The table below lists the minimum direct gaps I have calculated so far for 11 crystals that contain oxygen, using r2SCAN in VASP. For the structures I used geometries previously relaxed with PBE. The mean atomic mass column is taken from the formulas and not from any of the runs.

```
crystal,structure,mean atomic mass (u),minimum direct gap (eV)
ScPb2BiO6,Imm2,76,1.901
HfSiO4,P2_1/c,45,3.590
Ba2Hf3PbO9,P4/mmm,77,3.845
ZrTiO4,P2/c,34,3.217
Y2ScNbO7,Cm,39,4.708
HfWO5,Pmm2,63,0.301
Na2SeO,P-6m2,35,0.661
YClO,P4/nmm,47,5.661
CaTi2SnO6,Amm2,35,2.128
HfTiZn2O6,C2/m,45,2.877
MgAl4CdO8,F-43m,27,4.119
```

The minimum direct gap ranges from 0.301 eV for HfWO5 to 5.661 eV for YClO. The values of mean atomic mass do not follow the minimum direct gap in any obvious way.

Some of these crystals exist only on paper, and calculations of this kind cannot show whether each of them can be made.